This report covers 13 crystals of space group Amm2. Their mean nearest-neighbour distance and density were obtained from r2SCAN calculations carried out with VASP. The mean atomic mass is not a calculated property here. It is taken straight from the composition given by the formula.

| crystal | mean nearest-neighbour distance (Å) | mean atomic mass (u) | density (g/cm³) |
|---|---|---|---|
| TiGeO3 | 1.8465 | 34 | 4.598 |
| AlB3As4 | 2.1320 | 45 | 4.645 |
| Zr2HfVO8 | 1.9894 | 45 | 6.888 |
| Si8Ge7C | 2.2705 | 47 | 3.939 |
| Si3Ge5 | 2.4003 | 56 | 4.055 |
| ZrHf3Al12 | 2.8142 | 59 | 5.832 |
| TaNb2CN2 | 2.2327 | 68 | 10.189 |
| TiW2CN2 | 2.1610 | 76 | 12.357 |
| Y2Mg3Ag5 | 2.7503 | 79 | 5.940 |
| ZnSnAs2 | 2.5043 | 83 | 5.460 |
| AlIn3SbAs3 | 2.5769 | 90 | 5.204 |
| CsAg2IBrCl | 2.8343 | 98 | 4.503 |
| AlIn3Sb4 | 2.7575 | 107 | 5.290 |

In the mean nearest-neighbour distance column the two ends are CsAg2IBrCl and TiGeO3: CsAg2IBrCl has the largest mean nearest-neighbour distance with 2.8343 Å, and TiGeO3 the smallest mean nearest-neighbour distance with 1.8465 Å. The mean atomic mass and the mean nearest-neighbour distance broadly move together here. Where the mean atomic mass is higher, the mean nearest-neighbour distance is mostly larger too. Compare ZnSnAs2 with ZrHf3Al12. Although ZnSnAs2 has a higher mean atomic mass (83 u versus 59 u), its mean nearest-neighbour distance is smaller (2.5043 Å versus 2.8142 Å).